Calculations with PET-OMat-S in UPET 0.3.1 give the density and volume per atom for the 13 crystals of space group Imm2 that contain silicon in the table below. The mean atomic mass is not a result of the calculations. It follows directly from the formula of each crystal.

<table>
<tr><th>crystal</th><th>mean atomic mass (u)</th><th>density (g/cm³)</th><th>volume per atom (Å³)</th></tr>
<tr><td>Si2Ge7Sn</td><td>68</td><td>4.679</td><td>24.251</td></tr>
<tr><td>Si4GeSn5</td><td>78</td><td>4.580</td><td>28.226</td></tr>
<tr><td>MoSi2C3</td><td>31</td><td>4.600</td><td>11.321</td></tr>
<tr><td>Si3Ge</td><td>39</td><td>3.079</td><td>21.149</td></tr>
<tr><td>TiWSi2</td><td>72</td><td>8.089</td><td>14.774</td></tr>
<tr><td>Ta2Mo2Si7Ge</td><td>69</td><td>7.924</td><td>14.373</td></tr>
<tr><td>Si5Ge2C3</td><td>32</td><td>3.844</td><td>13.897</td></tr>
<tr><td>CaSi6N8</td><td>21</td><td>2.956</td><td>12.010</td></tr>
<tr><td>SiGe4Sn</td><td>73</td><td>4.794</td><td>25.248</td></tr>
<tr><td>CoPtRuSi6</td><td>58</td><td>6.646</td><td>14.535</td></tr>
<tr><td>Mg2SiH2O5</td><td>16</td><td>2.197</td><td>11.995</td></tr>
<tr><td>CoNi3RuSi10</td><td>41</td><td>5.041</td><td>13.549</td></tr>
<tr><td>Si9Sn</td><td>37</td><td>2.849</td><td>21.655</td></tr>
</table>

Crystals with a higher mean atomic mass mostly have a larger volume per atom as well. Ta2Mo2Si7Ge and Si9Sn go against the tendency. Although the mean atomic mass of Ta2Mo2Si7Ge is higher (69 u versus 37 u), its volume per atom is smaller than that of Si9Sn (14.373 Å³ versus 21.655 Å³). If we take the 4 crystals that contain tin, their volume per atom averages 24.845 Å³. For the rest of the table the average is 14.178 Å³.